Included here are 12 crystals of space group I-42m, each with its transverse speed of sound, c-axis lattice thermal conductivity at 300 K and lattice parameter a. The calculations were carried out in UPET at the PET-OMAD-S level.

```json
[
  {"crystal": "Al4As3P", "transverse speed of sound (km/s)": 3.32, "c-axis lattice thermal conductivity at 300 K (W/(m K))": 37.98, "a (Å)": 5.624},
  {"crystal": "Al4SbAsP2", "transverse speed of sound (km/s)": 3.31, "c-axis lattice thermal conductivity at 300 K (W/(m K))": 25.19, "a (Å)": 5.688},
  {"crystal": "Zn2AlCuS4", "transverse speed of sound (km/s)": 2.95, "c-axis lattice thermal conductivity at 300 K (W/(m K))": 14.21, "a (Å)": 5.308},
  {"crystal": "Ga4SbAsP2", "transverse speed of sound (km/s)": 2.82, "c-axis lattice thermal conductivity at 300 K (W/(m K))": 20.09, "a (Å)": 5.653},
  {"crystal": "In4SbAsP2", "transverse speed of sound (km/s)": 2.20, "c-axis lattice thermal conductivity at 300 K (W/(m K))": 12.32, "a (Å)": 6.082},
  {"crystal": "MgAg2SnS4", "transverse speed of sound (km/s)": 2.01, "c-axis lattice thermal conductivity at 300 K (W/(m K))": 1.33, "a (Å)": 5.659},
  {"crystal": "Cu3SbTe4", "transverse speed of sound (km/s)": 1.66, "c-axis lattice thermal conductivity at 300 K (W/(m K))": 2.62, "a (Å)": 6.034},
  {"crystal": "CdAg2SiSe4", "transverse speed of sound (km/s)": 1.65, "c-axis lattice thermal conductivity at 300 K (W/(m K))": 0.58, "a (Å)": 5.809},
  {"crystal": "MgAg2SnSe4", "transverse speed of sound (km/s)": 1.64, "c-axis lattice thermal conductivity at 300 K (W/(m K))": 0.62, "a (Å)": 5.940},
  {"crystal": "InCd2AgSe4", "transverse speed of sound (km/s)": 1.62, "c-axis lattice thermal conductivity at 300 K (W/(m K))": 3.15, "a (Å)": 6.083},
  {"crystal": "CdAg2GeSe4", "transverse speed of sound (km/s)": 1.58, "c-axis lattice thermal conductivity at 300 K (W/(m K))": 0.62, "a (Å)": 5.864},
  {"crystal": "AlAgHg2Se4", "transverse speed of sound (km/s)": 1.54, "c-axis lattice thermal conductivity at 300 K (W/(m K))": 0.49, "a (Å)": 6.017}
]
```

In most cases, the entries with a higher transverse speed of sound are also those with a higher c-axis lattice thermal conductivity at 300 K. One counter-example is MgAg2SnS4, whose transverse speed of sound of 2.01 km/s is higher than the 1.62 km/s of InCd2AgSe4. Even so, its c-axis lattice thermal conductivity at 300 K is lower, at 1.33 W/(m K) compared with 3.15 W/(m K). The entries Al4SbAsP2 25.19 W/(m K), Ga4SbAsP2 20.09 W/(m K), In4SbAsP2 12.32 W/(m K) differ in a single element, taken from successive rows of one group. Going down the group, the c-axis lattice thermal conductivity at 300 K decreases each time. The mean c-axis lattice thermal conductivity at 300 K is 23.89 W/(m K) for the 4 crystals that contain phosphorus and 2.95 W/(m K) for those that do not.